## The maximum zone-centre phonon frequency without LO shift, bulk modulus and mean nearest-neighbour distance of crystals of space group Pnma from calculation

I ran PET-OMAD-S calculations in UPET 0.3.1 for 8 crystals of space group Pnma, and the table gives their maximum zone-centre phonon frequency without LO shift, bulk modulus and mean nearest-neighbour distance.

```
crystal   max. phonon at Γ, no LO shift (cm⁻¹)  bulk modulus (GPa)  mean nearest-neighbour distance (Å)
NiB                                      782.0                 271                                1.944
TiPtSi                                   435.7                 187                                2.461
TaPtSi                                   408.9                 214                                2.464
LiMgAs                                   387.3                  46                                2.640
HfPdSi                                   359.0                 165                                2.549
Mg2Ge                                    289.3                  51                                2.706
Sc2PbTe4                                 242.9                  42                                2.921
LaGe                                     159.0                  62                                2.895
```

The highest bulk modulus in the table belongs to NiB (271 GPa), the lowest to Sc2PbTe4 (42 GPa). Crystals with a higher bulk modulus mostly have a smaller mean nearest-neighbour distance. LaGe does not follow this: its bulk modulus is higher than that of LiMgAs (62 GPa against 46 GPa), yet its mean nearest-neighbour distance is larger (2.895 Å against 2.640 Å). Averaged over the 3 crystals that contain silicon, the bulk modulus is 189 GPa. For the rest it is 94 GPa.